# Calculated band gaps of crystals that contain molybdenum

For 14 crystals that contain molybdenum, the band gaps were determined by calculation. The method was HSE06@PBE and the code was GPAW 26.7.0. All structures had been optimised with PBEsol before the present calculations. The column for mean atomic mass is taken from the formula and is not a result of the calculations.

```
crystal             band gap (eV)  mean atomic mass (u)
CaMoO4 (I4_1/a)              5.22                 33.34
K3MoBr6 (Fm-3m)              3.18                 69.27
Sr2MoPbO6 (Fm-3m)            1.57                 57.44
Na2MoSnO6 (R-3)              4.19                 35.66
SrMoO4 (I4_1/a)              5.56                 41.26
HfMoO5 (Pmn2_1)              2.41                 50.63
Li12MoTeN8 (P-4m2)           3.88                 19.04
HfAg2MoO6 (R-3)              2.74                 58.62
MoPb2O5 (C2/m)               3.86                 73.79
MoSiSn (P3_212)              0.56                 80.92
CaMoSnO6 (P312)              3.82                 38.97
W3MoO12 (Pmm2)               2.00                 52.47
BaMoS4 (I4_1/a)              1.89                 60.25
HfMoO5 (C2/m)                3.64                 50.63
```

In broad terms, the mean atomic mass tends to be lower where the band gap is larger. One exception is MoPb2O5 relative to HfMoO5 (Pmn2_1). The band gap is 3.86 eV for MoPb2O5 and 2.41 eV for HfMoO5 (Pmn2_1), but the mean atomic mass of MoPb2O5, 73.79 u, is higher than the 50.63 u of HfMoO5 (Pmn2_1). Of the crystals considered, SrMoO4 has the largest band gap, at 5.56 eV, whereas MoSiSn has the smallest, at 0.56 eV. The band gap of Li12MoTeN8 (3.88 eV) is very close to that of MoPb2O5 (3.86 eV), whereas their mean atomic masses are distinctly different, at 19.04 u and 73.79 u respectively.